The refractive index at 193 nm, reflectance at 589 nm and extinction coefficient at 589 nm of 8 crystals of three elements are given in the table. All of them were obtained from calculations with v2-sregTM in VASP. Before these calculations, the structures were relaxed with r2SCAN, which is a different method from the one used for the values here.

| crystal | structure | refractive index at 193 nm | reflectance at 589 nm (%) | extinction coefficient at 589 nm |
|---|---|---|---|---|
| Ag3Au3Sn2 | Pmn2_1 | 1.119 | 75.16 | 4.657 |
| Ag3Au3Sn2 | Pmm2 | 1.148 | 74.70 | 4.694 |
| Zr3VN4 | Pm-3m | 2.620 | 65.31 | 2.471 |
| ZrV3N4 | Pm-3m | 1.865 | 53.28 | 2.240 |
| V2MoO8 | Cmm2 | 1.878 | 26.17 | 0.223 |
| Ta2MoO8 | Cmm2 | 1.644 | 23.17 | 0.045 |
| Nb2MoO8 | Cmm2 | 1.490 | 22.70 | 0.004 |
| ZrVN2 | P4/mmm | 2.531 | 22.60 | 1.199 |

The reflectance at 589 nm ranges from 22.60 % for ZrVN2 up to 75.16 % for Ag3Au3Sn2 (Pmn2_1). As a rough guide, the crystals whose extinction coefficient at 589 nm is higher are mostly also the ones whose reflectance at 589 nm is higher. The tendency does not hold for ZrVN2 and Ta2MoO8. Although ZrVN2 has a higher extinction coefficient at 589 nm (1.199 against 0.045), its reflectance at 589 nm (22.60 %) is lower than that of Ta2MoO8 (23.17 %).